For 13 crystals of two elements, the density, elastic constant C13 and Poisson's ratio were calculated with PET-OMat-S, using UPET, and are given below.

\begin{tabular}{lrrr}
\hline
crystal & density (g/cm³) & C13 (GPa) & Poisson's ratio \\
\hline
CuO (wurtzite) & 5.726 & 116.04 & 0.4303 \\
GaPt2 (P-62m) & 16.682 & 160.34 & 0.4164 \\
ZnO (rock salt) & 6.610 & 107.55 & 0.3412 \\
NiTe (NiAs type) & 8.400 & 64.70 & 0.3390 \\
LaFe5 (P6/mmm) & 7.496 & 69.71 & 0.2920 \\
CdS (rock salt) & 5.753 & 44.71 & 0.2875 \\
Al3Mo5 (I4/mcm) & 7.546 & 97.07 & 0.2859 \\
ScSe (NiAs type) & 4.887 & 75.74 & 0.2846 \\
LiZn (CsCl type) & 4.086 & 32.47 & 0.2800 \\
CrSi2 (P6\_422) & 5.042 & 123.16 & 0.2179 \\
Si5Ge (P3m1) & 2.823 & 35.23 & 0.2139 \\
Cr3Ge2 (P-6m2) & 7.067 & -22.09 & 0.1447 \\
MnCo6 (P-3m1) & 9.092 & -3.29 & 0.0854 \\
\hline
\end{tabular}

The highest elastic constant C13 in the table, 160.34 GPa, was found for GaPt2. The lowest, -22.09 GPa, was found for Cr3Ge2. In most cases, a higher elastic constant C13 went with a higher Poisson's ratio. The tendency did not hold for CrSi2 and NiTe. CrSi2 had an elastic constant C13 of 123.16 GPa and a Poisson's ratio of 0.2179, while NiTe had 64.70 GPa and 0.3390, so the higher elastic constant C13 came with the lower Poisson's ratio.